**Crystals of space group R-3m that contain fluorine and their mean nearest-neighbour distance and lattice parameter c**

We calculate the mean nearest-neighbour distance and lattice parameter c of 9 crystals of space group R-3m that contain fluorine with PBEsol in CP2K, and the following table reports the results.

```
crystal    mean nearest-neighbour distance (Å)    c (Å)
BaHgCl2F2                                 2.42  19.4715
LiHF2                                     1.36  13.1751
Ba2NF                                     2.81  20.0676
BaZnF4                                    2.23  18.0021
BaCdCl2F2                                 2.49  20.3396
KHF2                                      1.52  14.4032
AgHF2                                     1.47  13.9428
CsNaF2                                    2.59  18.6666
RbNaF2                                    2.51  18.0532
```

The lattice parameter c spans a range from 13.1751 Å for LiHF2 to 20.3396 Å for BaCdCl2F2. A larger lattice parameter c tends to go with a larger mean nearest-neighbour distance in this table. One exception concerns BaHgCl2F2 and RbNaF2: BaHgCl2F2 has the larger lattice parameter c, 19.4715 Å compared with 18.0532 Å, but its mean nearest-neighbour distance, 2.42 Å, is smaller than the 2.51 Å of RbNaF2. A mean lattice parameter c of 13.8404 Å characterizes the 3 crystals that contain hydrogen, compared with 19.1001 Å for the others.